This table covers 12 crystals of space group P-6m2. It gives their density and mean nearest-neighbour distance, calculated with r2SCAN. The program was VASP. The mean atomic mass is taken directly from the formula.

| crystal | density (g/cm³) | mean atomic mass (u) | mean nearest-neighbour distance (Å) |
|---|---|---|---|
| Mg7Zn | 2.3 | 29.44 | 3.0652 |
| KIn6Ag4 | 7.3 | 105.41 | 2.9472 |
| KIn6Au4 | 9.8 | 137.81 | 2.9093 |
| BaZnGeSb2 | 5.1 | 103.77 | 2.8821 |
| KIn6Cu4 | 7.1 | 89.29 | 2.7809 |
| Ir3Ru7 | 15.5 | 128.42 | 2.6506 |
| In3Ni6CuAg2 | 8.6 | 81.33 | 2.5341 |
| Pt4SiGe | 15.9 | 146.84 | 2.5219 |
| NbCo6Mo | 9.9 | 67.81 | 2.4583 |
| ZrCo6Si3Ge3 | 7.7 | 57.46 | 2.3774 |
| Y5GaN6 | 5.1 | 49.86 | 2.2549 |
| ZnCd5O6 | 6.7 | 60.29 | 2.1970 |

The mean atomic mass and the density tend to rise together. A higher mean atomic mass usually comes with a higher density. Not every pair fits. For BaZnGeSb2 the mean atomic mass is 103.77 u and the density is 5.1 g/cm³. For ZrCo6Si3Ge3 they are 57.46 u and 7.7 g/cm³. The density of BaZnGeSb2 is lower, although its mean atomic mass is higher. For BaZnGeSb2 the mean atomic mass is higher than for ZrCo6Si3Ge3. The density of BaZnGeSb2 is nonetheless lower. This follows from the volumes per atom, 34.047 Å³ for BaZnGeSb2 and 12.377 Å³ for ZrCo6Si3Ge3. KIn6Ag4 and NbCo6Mo form a further exception. With 105.41 u, KIn6Ag4 has a higher mean atomic mass than NbCo6Mo with 67.81 u. But the density of KIn6Ag4 is lower: 7.3 g/cm³ for KIn6Ag4, 9.9 g/cm³ for NbCo6Mo. The atoms of KIn6Ag4 are heavier on average, yet KIn6Ag4 is less dense than NbCo6Mo. The reason is volume. The volume per atom is 23.915 Å³ for KIn6Ag4 and 11.404 Å³ for NbCo6Mo. Density is mean atomic mass over volume per atom, so the larger volume decides it.